### Films that contain chlorine: minimum direct gap and electron affinity

This table contains minimum direct gap and electron affinity of 13 films that contain chlorine. The values come from HSE06 calculations run in VASP. Structures used here come from an earlier relaxation with PBE.

```
crystal          crystal structure    film  minimum direct gap (eV)  electron affinity (eV)
KCdCl3(010)                   Pnma   8.1 Å                      5.1                     3.0
Sn2SbCl(11-20)                R-3m   4.5 Å                      1.1                     3.7
Pb2ClOF(110)                  Cmme  10.6 Å                      3.8                     2.6
Cs2TeCl6(111)                Fm-3m   6.2 Å                      3.9                     3.0
KCl(110)                 rock salt  11.3 Å                      5.5                     1.2
CsCl(001)                rock salt  14.2 Å                      5.8                     1.0
CdSbS2Cl(001)                 Pnma  19.2 Å                      1.7                     4.3
BaHCl(100)                  P4/nmm   6.6 Å                      4.6                     1.1
GaCuPCl(11-20)                 R3m   7.7 Å                      3.0                     3.3
Na3BrCl2(11-20)              P-6m2   8.0 Å                      5.4                     2.1
Li2ICl(11-20)                 R-3m   6.0 Å                      4.5                     2.0
Na3I2Cl(11-20)               P-3m1   8.8 Å                      4.4                     2.1
LiCl(001)                rock salt  15.4 Å                      7.1                     1.0
```

Minimum direct gap and electron affinity tend to move in opposite directions here. Crystals with a larger minimum direct gap mostly show a smaller electron affinity. Compared with Na3I2Cl(11-20), KCdCl3(010) has a larger minimum direct gap (5.1 eV against 4.4 eV) but a larger electron affinity (3.0 eV against 2.1 eV), contrary to the tendency. Likewise, Na3BrCl2(11-20) has a larger minimum direct gap than BaHCl(100) (5.4 eV against 4.6 eV) and yet an electron affinity that is larger (2.1 eV against 1.1 eV).